Calculated density and mean nearest-neighbour distance of crystals of two elements

The table lists the calculated density and mean nearest-neighbour distance of 14 crystals of two elements, obtained with r2SCAN+rVV10 in VASP. The mean atomic mass follows directly from the composition and is not a result of the calculations.

```
crystal,structure,density (g/cm³),mean atomic mass (u),mean nearest-neighbour distance (Å)
GaIr,CsCl type,15.8,131,2.62
IrO2,rutile,11.6,75,1.96
Ag3Ru,Cu3Au type,10.9,106,2.84
Cu3Sn,Pmmn,9.2,77,2.61
Nb3Sn,Pm-3n,8.8,99,2.74
CaRh2,cubic Laves,7.8,82,2.80
ZrV2,cubic Laves,6.6,64,2.74
SnSe,NiAs type,6.1,99,3.01
LaAs,rock salt,6.0,107,3.09
GeSe,P6_3mc,5.3,76,2.55
BAs,wurtzite,5.2,43,2.06
SiSn,Cm,4.6,73,2.50
BSe,P-3m1,4.5,45,1.89
TiS2,R3m,3.2,37,2.44
```

In most cases the mean atomic mass is higher where the mean nearest-neighbour distance is larger. The tendency does not hold for SnSe and GaIr: the mean nearest-neighbour distance of SnSe is larger (3.01 Å against 2.62 Å), while its mean atomic mass is lower (99 u against 131 u). The mean nearest-neighbour distance of GaIr (2.62 Å) is close to that of Cu3Sn (2.61 Å), while the mean atomic mass is 131 u and 77 u respectively.